### Computed values of density and volume per atom for crystals that contain cadmium

For this report, the density and volume per atom of 9 crystals that contain cadmium were calculated with r2SCAN using the unnamed code, and the results are collected in the following table. Unlike the other columns, the mean atomic mass was not calculated but taken from the formula of each crystal.

```
crystal,density (g/cm³),mean atomic mass (u),volume per atom (Å³)
MgCd3S4 (P-43m),4.121,61,24.672
MgCdGe (half-Heusler),5.267,70,21.999
CaCdO2 (P4/mmm),5.735,46,13.354
CdHgS2 (R3m),6.090,94,25.706
MgCdO2 (P4/nmm),6.132,42,11.422
Zn2CdO3 (Cmc2_1),6.152,49,13.099
ZnCdO2 (Cm),6.293,52,13.838
HgCdTe2 (P-4m2),6.670,142,35.365
CdO (rock salt),8.184,64,13.027
```

Crystals with a higher mean atomic mass tend to have a larger volume per atom as well, although this is a general tendency and not a strict rule. Not all crystals fit this pattern, as the case of CdO and CaCdO2 shows: the mean atomic mass of CdO is higher (64 u against 46 u), while its volume per atom is smaller (13.027 Å³ against 13.354 Å³).